**Comparing crystals that contain arsenic by minimum direct gaps**

For 8 crystals that contain arsenic, we calculated the minimum direct gaps with PBEsol, using GPAW, and gathered the results in the table. The atomic positions and cell shapes come from an earlier relaxation with LDA. One property here is not a result of the calculations at all: the mean atomic mass follows from the formula alone.

| crystal | structure | mean atomic mass (u) | minimum direct gap (eV) |
|---|---|---|---|
| PtAs2 | C2/c | 115 | 0.49 |
| PdAs2 | C2/c | 85 | 0.50 |
| In2AsP | P-4m2 | 84 | 0.22 |
| AlGa2InAs4 | Cm | 73 | 0.63 |
| NiAs2 | C2/c | 70 | 0.52 |
| Al3In3As5P | P3m1 | 69 | 0.62 |
| GaAlAs2 | Cm | 62 | 1.11 |
| Al3SbAsP | Imm2 | 51 | 1.18 |

Al3SbAsP has the largest minimum direct gap in the table, at 1.18 eV, and In2AsP the smallest, at 0.22 eV. There is a clear tendency here for a larger minimum direct gap to come with a lower mean atomic mass. Not every crystal fits. PtAs2 has a minimum direct gap of 0.49 eV and In2AsP one of 0.22 eV, so the minimum direct gap of PtAs2 is larger. Yet the mean atomic mass of PtAs2 is higher: 115 u against 84 u.